Computed net spin moment per atom and band gap of selected crystals that contain oxygen

The following table summarises net spin moment per atom and band gap for 17 crystals that contain oxygen. The values were computed in SIESTA at the PBEsol+U level. The crystal structures had been relaxed beforehand with PBE. Unlike the other values, the mean atomic mass was not calculated but taken from the formula.

```
crystal    structure  net moment per atom (μB)  mean atomic mass (u)  band gap (eV)
TiCoO3           R-3                     0.600                 30.96            1.5
KCoO2          I-42d                     0.000                 32.51            1.2
NaFeAsO4        Pnma                     0.571                 31.11            1.1
MgFeS2O8        Amm2                     0.333                 22.69            2.8
FeCuC2O6         R-3                     0.500                 23.94            0.3
BiFeO3           R3c                     0.000                 62.56            2.1
CoO            I-4m2                     0.000                 37.47            0.5
Co2WMoO8          P2                     0.500                 43.80            0.0
FeHO2           Pnma                     0.000                 22.21            1.9
VP2O7           P2_1                     0.100                 22.49            1.5
ZrHf2MoO8       Amm2                     0.167                 56.01            0.6
MgNiO2         P-3m1                     0.500                 28.75            2.2
LiNbMnO4      P4_322                     0.714                 31.25            2.4
Hf2TiVO8       P-42m                     0.083                 48.65            1.7
LiMg6CrO8     P4/mmm                     0.188                 20.80            0.3
CrPbO2        P4/mmm                     0.000                 72.80            0.9
Ta2Mn2O7       Fd-3m                     0.909                 53.07            1.9
```

Within this set, the net spin moment per atom cannot be inferred from the mean atomic mass, as no clear relation between them is seen.